**Crystals of space group P-6m2: formation energy and minimum direct gap**

The table below lists formation energy and minimum direct gap for 8 crystals of space group P-6m2, calculated with PBE+D3(BJ) in CP2K. Unlike the other columns, the mean atomic mass is taken from the formula rather than calculated.

| crystal | formation energy (eV/atom) | minimum direct gap (eV) | mean atomic mass (u) |
|---|---|---|---|
| Al2SeS | -0.79 | 2.3 | 41 |
| Ga2SeS | -0.66 | 1.0 | 63 |
| GaInS2 | -0.63 | 1.0 | 62 |
| InSe | -0.49 | 0.3 | 97 |
| GaTlS2 | -0.40 | 0.3 | 85 |
| Ga3AlN4 | -0.33 | 1.8 | 37 |
| InTe | -0.30 | 0.2 | 121 |
| SiSn | 0.15 | 0.2 | 73 |

Broadly, a larger minimum direct gap comes with a lower mean atomic mass in this table, although the pattern is not strict. For InSe and SiSn the order is different: InSe has the larger minimum direct gap (0.3 eV versus 0.2 eV), while its mean atomic mass (97 u) is higher than that of SiSn (73 u).